## Density and band gap of crystals that contain copper

We calculate the density and band gap of 10 crystals that contain copper with GFN1-xTB in tblite 0.8.0 and collect the values in the table below. The formula alone fixes the mean atomic mass, so it is not a calculated result.

| crystal | structure | density (g/cm³) | band gap (eV) | mean atomic mass (u) |
|---|---|---|---|---|
| LiTi4CuS8 | F-43m | 3.5 | 0.0 | 37.03 |
| CuC6 | P6/mmm | 3.4 | 0.0 | 19.37 |
| CuAgBr2 | R3m | 5.0 | 2.1 | 82.81 |
| CuAg3I4 | P-43m | 5.4 | 2.7 | 111.84 |
| CuAgBr2 | P3m1 | 5.0 | 2.1 | 82.81 |
| Cu5AgI6 | Pm | 5.4 | 2.6 | 98.92 |
| Cu2BrCl | Cm | 4.5 | 2.0 | 60.61 |
| CuCl | CsCl type | 5.3 | 0.8 | 49.50 |
| CuAgCl2 | P-4m2 | 4.2 | 1.8 | 60.58 |
| Cu3I2Br | Cc | 5.2 | 2.5 | 87.39 |

In most pairs of crystals, the one with the larger band gap also has the higher mean atomic mass. Averaged over the 3 crystals that contain iodine, the band gap is 2.6 eV. The remaining crystals average 1.3 eV.